# Band gap and density of crystals of space group P6_3/mmc that contain hydrogen

This entry recorded the band gap and density of 10 crystals of space group P6_3/mmc that contain hydrogen. All values were calculated at the PBEsol level with GPAW 26.7.0.

```
crystal  band gap (eV)  density (g/cm³)
LiH                1.5            0.705
NaH                3.1            1.228
MgHCl              2.9            1.714
CaH2               0.5            2.176
Ca3ReH7            1.3            3.752
Mg3ReH7            2.6            4.203
Sr3ReH7            0.8            4.602
BaH2               1.6            4.758
SrReH9             3.4            4.882
Ba3ReH7            0.3            5.131
```

In these data, the density did not follow the band gap in any recognisable way. Where a single element was replaced by the one below it in its group, the band gap decreased each time (Mg3ReH7 2.6 eV, Ca3ReH7 1.3 eV, Sr3ReH7 0.8 eV, Ba3ReH7 0.3 eV).